**Formation energy and density of states near the Fermi level across crystals of space group Fm-3m**

The table lists the formation energy and density of states near the Fermi level of 10 crystals of space group Fm-3m, calculated with PBE in SIESTA 5.4.2. We obtain the mean atomic mass from the formula, not from the calculations.

| crystal | formation energy (eV/atom) | mean atomic mass (u) | DOS within 0.2 eV of the Fermi level (states/eV per atom) |
|---|---|---|---|
| NaPb2Se6I | 0.2019 | 104 | 0.713 |
| Cu3Au | 0.0101 | 97 | 0.296 |
| W3Mo | −0.0054 | 162 | 0.520 |
| Sr2MgReS6 | −1.1658 | 58 | 0.677 |
| Sr2CuWS6 | −0.9534 | 61 | 0.531 |
| Ni3Sb | −0.0009 | 74 | 0.699 |
| Sr2CuWSe6 | −0.7138 | 90 | 0.667 |
| Sr2MgReSe6 | −0.8650 | 86 | 0.798 |
| Sr2CuWO6 | −2.3302 | 52 | 0.392 |
| NbW3 | −0.0698 | 161 | 0.415 |

- The formation energy ranges from −2.3302 eV/atom for Sr2CuWO6 to 0.2019 eV/atom for NaPb2Se6I.
- Crystals with a higher formation energy mostly have a higher mean atomic mass as well.
- NaPb2Se6I and W3Mo go against this tendency: NaPb2Se6I has the higher formation energy (0.2019 eV/atom against −0.0054 eV/atom), yet its mean atomic mass is lower (104 u against 162 u).
- Sr2CuWO6 −2.3302 eV/atom, Sr2CuWS6 −0.9534 eV/atom, Sr2CuWSe6 −0.7138 eV/atom: each step moves one element down its group, and each step raises the formation energy.

Whether every one of these crystals can be made remains open, since calculations of this kind do not show it. Some exist only on paper.